**How crystals that contain oxygen compare in volume per atom and density**

For 6 crystals that contain oxygen, we calculated the volume per atom and density. The calculations used PBE and were carried out in VASP 6.6.1.

```
crystal  structure  volume per atom (Å³)  density (g/cm³)
CdSb2O2       R-3m                 37.36             3.45
Zr3SnO8       Cmmm                 12.98             5.55
InW2O6       Fm-3m                 13.39             7.97
Ti3SnO8      P-4m2                 12.36             4.37
Sb2O        P6/mmm                 20.56             6.99
Na3AlO3     P6_3/m                 14.74             2.32
```

At the top of the density scale sits InW2O6, with 7.97 g/cm³. At the bottom sits Na3AlO3, with 2.32 g/cm³. There is no clear link between the volume per atom and the density in these crystals. Density follows from two numbers. One is the mean atomic mass in u. The other is the volume per atom in Å³. Dividing the first by the second and multiplying by 1.6605 gives the density in g/cm³. PBE usually gives volumes slightly larger than measured ones. Its densities therefore come out slightly too low.